For 18 crystals that contain palladium, the entropy at 298 K and maximum zone-centre phonon frequency without LO shift were calculated with PBEsol in VASP 6.6.1 and are given below.

\begin{tabular}{lrr}
\hline
crystal & entropy at 298 K (J/(K·mol of atoms)) & max. phonon at Γ, no LO shift (cm⁻¹) \\
\hline
TiPdSi (Pnma) & 25 & 411 \\
NbPdSi (Pnma) & 28 & 397 \\
LiPd (CsCl type) & 28 & 397 \\
HfPdSi (Pnma) & 30 & 369 \\
PdRu3 (Cu3Au type) & 32 & 217 \\
VPd2 (Immm) & 32 & 231 \\
TiPd3 (Cu3Au type) & 33 & 219 \\
LiPd2Ge (Heusler) & 33 & 406 \\
LiPd2Sn (Heusler) & 35 & 360 \\
CaPd5 (P6/mmm) & 38 & 280 \\
ZrPd2 (I4/mmm) & 39 & 182 \\
ScGaPd2 (Heusler) & 39 & 238 \\
CaPd2As2 (I4/mmm) & 41 & 251 \\
Pd3Pb (Cu3Au type) & 41 & 185 \\
CuPdSb2 (P-3m1) & 41 & 222 \\
CaPd (CsCl type) & 42 & 162 \\
AuPdSn (I4/mmm) & 45 & 170 \\
LaPd (Cmcm) & 48 & 125 \\
\hline
\end{tabular}

The highest entropy at 298 K belongs to LaPd and the lowest entropy at 298 K to TiPdSi. Where the entropy at 298 K is higher, the maximum zone-centre phonon frequency without LO shift is usually lower. Compare CaPd2As2 and PdRu3: entropy at 298 K 41 J/(K·mol of atoms) and 32 J/(K·mol of atoms), maximum zone-centre phonon frequency without LO shift 251 cm⁻¹ and 217 cm⁻¹. Despite the higher entropy at 298 K, CaPd2As2 has the higher maximum zone-centre phonon frequency without LO shift. Averaged over the 3 crystals that contain silicon, the entropy at 298 K is 28 J/(K·mol of atoms), against 38 J/(K·mol of atoms) for the rest.